**Crystals of three elements: bulk modulus and maximum zone-centre phonon frequency without LO shift**

We calculated the bulk modulus and maximum zone-centre phonon frequency without LO shift of 15 crystals of three elements. The method was PBE. The calculations ran in Quantum ESPRESSO 7.5.

| crystal | bulk modulus (GPa) | max. phonon at Γ, no LO shift (cm⁻¹) |
|---|---|---|
| Zr2HfN3 (P-3m1) | 254.27 | 509 |
| Sc3Al2N5 (Immm) | 208.08 | 720 |
| Sc4AlN5 (I4/mmm) | 201.00 | 750 |
| Si5SnC6 (P3m1) | 191.83 | 912 |
| BiVO4 (Cmmm) | 150.86 | 671 |
| Ti3CdC (Pm-3m) | 145.76 | 640 |
| Nb2AsP3 (Cm) | 144.97 | 381 |
| MgSnN2 (I-42d) | 122.30 | 617 |
| SrZn2N2 (P-3m1) | 109.45 | 437 |
| MgNiF4 (Cmmm) | 97.90 | 494 |
| MgCu2Se2 (P-4m2) | 55.38 | 273 |
| In3SbP2 (P3m1) | 49.28 | 296 |
| Cd2TeSe (P3m1) | 39.52 | 163 |
| KTlCl2 (P-3m1) | 17.78 | 150 |
| Tl3ICl2 (P-6m2) | 16.49 | 149 |

The maximum zone-centre phonon frequency without LO shift and the bulk modulus tend to rise together. There may be exceptions. The tendency does not hold for Si5SnC6 and Zr2HfN3. The maximum zone-centre phonon frequency without LO shift of Si5SnC6 is 912 cm⁻¹, that of Zr2HfN3 is 509 cm⁻¹. The bulk modulus of Si5SnC6 is 191.83 GPa, that of Zr2HfN3 is 254.27 GPa, so it is lower for Si5SnC6.

Compare MgNiF4 with Nb2AsP3. The maximum zone-centre phonon frequency without LO shift is 494 cm⁻¹ for MgNiF4 and 381 cm⁻¹ for Nb2AsP3. MgNiF4 thus has the higher maximum zone-centre phonon frequency without LO shift. Its bulk modulus is nevertheless lower, with 97.90 GPa versus 144.97 GPa. This is another exception. Si5SnC6 has the highest maximum zone-centre phonon frequency without LO shift, with 912 cm⁻¹. Tl3ICl2 has the lowest, with 149 cm⁻¹.